# Worked example: mean nearest-neighbour distance, density and formation energy of crystals of space group Cmmm that contain rhenium

We start from a table of 6 crystals of space group Cmmm that contain rhenium. For each one it gives the mean nearest-neighbour distance, density and formation energy, as calculated with r2SCAN in the unnamed plane-wave code.

```json
[
  {"crystal": "ReMoO6", "mean nearest-neighbour distance (Å)": 1.8715, "density (g/cm³)": 5.357, "formation energy (eV/atom)": -1.8580},
  {"crystal": "Mn3Cd2Re3Ge4", "mean nearest-neighbour distance (Å)": 2.5822, "density (g/cm³)": 9.696, "formation energy (eV/atom)": 0.1576},
  {"crystal": "TaRe", "mean nearest-neighbour distance (Å)": 2.7325, "density (g/cm³)": 18.885, "formation energy (eV/atom)": -0.2507},
  {"crystal": "ThReB4", "mean nearest-neighbour distance (Å)": 2.0288, "density (g/cm³)": 11.454, "formation energy (eV/atom)": -0.5842},
  {"crystal": "AgRe2", "mean nearest-neighbour distance (Å)": 2.6959, "density (g/cm³)": 17.485, "formation energy (eV/atom)": 0.6633},
  {"crystal": "MnCd2Re5Ge4", "mean nearest-neighbour distance (Å)": 2.6097, "density (g/cm³)": 11.642, "formation energy (eV/atom)": 0.3090}
]
```

The largest mean nearest-neighbour distance in the table is that of TaRe, at 2.7325 Å. At the other end stands ReMoO6, with 1.8715 Å. Crystals with a higher density mostly have a larger mean nearest-neighbour distance as well.

Check ThReB4 and Mn3Cd2Re3Ge4 for yourself. ThReB4 has the higher density (11.454 g/cm³, against 9.696 g/cm³ for Mn3Cd2Re3Ge4), yet its mean nearest-neighbour distance (2.0288 Å) is smaller than that of Mn3Cd2Re3Ge4 (2.5822 Å). ThReB4 and MnCd2Re5Ge4 have nearly the same density (11.454 g/cm³ and 11.642 g/cm³), but clearly different mean nearest-neighbour distances (2.0288 Å and 2.6097 Å).